# Results for crystals of space group Amm2 that contain nitrogen: volume per atom, Young's modulus and formation energy

The following table holds volume per atom, Young's modulus and formation energy of 6 crystals of space group Amm2 that contain nitrogen, as computed with PBE in the unnamed plane-wave code.

| crystal | volume per atom (Å³) | Young's modulus (GPa) | formation energy (eV/atom) |
|---|---|---|---|
| Zr3TiN2 | 15.2 | 237.7 | -1.23 |
| Ta6CN5 | 11.6 | 450.1 | -1.05 |
| Sr4In2PN | 30.5 | 36.9 | -0.57 |
| BaCa3Zn2N4 | 18.2 | 77.2 | -0.54 |
| VW2N3 | 9.8 | 512.3 | -0.47 |
| V2W5N7 | 9.9 | 495.8 | -0.41 |

Among these crystals, VW2N3 shows the highest Young's modulus (512.3 GPa), while Sr4In2PN shows the lowest (36.9 GPa). The order by Young's modulus is the exact reverse of the order by volume per atom. With PBE, volumes are usually a little larger than measured, so densities are a little too low.